Crystals that contain nickel: density of states near the Fermi level and net spin moment per atom

Density of states near the Fermi level and net spin moment per atom were calculated for 8 crystals that contain nickel with LDA in SIESTA 5.4.2 and are collected below. Input structures: relaxed with PBEsol. The mean atomic mass column comes from the formula, not from the calculations.

| crystal | structure | DOS within 0.2 eV of the Fermi level (states/eV per atom) | mean atomic mass (u) | net moment per atom (μB) |
|---|---|---|---|---|
| MnCoNiPd | Pmmm | 1.4 | 70 | 1.3 |
| Co3Ni2IrRu2 | Pmmm | 1.4 | 86 | 0.6 |
| Co2NiMo2 | I4/mmm | 1.2 | 74 | 0.5 |
| FeNi5 | Pmmm | 1.2 | 58 | 0.9 |
| Co5Ni | P2/m | 1.1 | 59 | 1.4 |
| Fe2Ni | Cmme | 1.1 | 57 | 1.7 |
| NiPd2Pt2Ge | Pmmm | 1.0 | 122 | 0.1 |
| Fe2CoNi5 | Pmmm | 0.7 | 58 | 1.3 |

Fe2Ni has the largest net spin moment per atom in the table, 1.7 μB. NiPd2Pt2Ge has the smallest, 0.1 μB. In most rows a larger net spin moment per atom goes with a lower mean atomic mass. Counterexample: net spin moment per atom of MnCoNiPd is larger than that of FeNi5 (1.3 μB, 0.9 μB), yet the mean atomic mass of MnCoNiPd is higher (70 u, 58 u).